## Results for crystals of space group R-3m: elastic constant C33, birefringence and elastic constant C13

Below are 13 crystals of space group R-3m with their elastic constant C33, birefringence and elastic constant C13. The values come from calculations with PBEsol, run in Quantum ESPRESSO 7.5.

| crystal | C33 (GPa) | birefringence, extraordinary less ordinary index | C13 (GPa) |
|---|---|---|---|
| GaAlN2 | 591 | 0.01 | 77.52 |
| Ca2NCl | 113 | -0.08 | 30.82 |
| SrHgO2 | 194 | 0.29 | 50.74 |
| SrCdF4 | 129 | -0.01 | 71.16 |
| BaHgO2 | 140 | 0.28 | 45.55 |
| NaN3 | 94 | 0.43 | 20.28 |
| LiAlO2 | 256 | -0.06 | 30.71 |
| HfZnN2 | 327 | -0.30 | 104.02 |
| ScAl2InN4 | 491 | 0.02 | 93.39 |
| MgGeN2 | 433 | -0.20 | 54.00 |
| ZnSiN2 | 503 | 0.16 | 103.39 |
| CaCN2 | 213 | 0.51 | 56.79 |
| SrMgF4 | 140 | 0.01 | 70.05 |

No clear link between birefringence and elastic constant C13 appears in these data. The birefringence is highest for CaCN2 (0.51) and lowest for HfZnN2 (-0.30).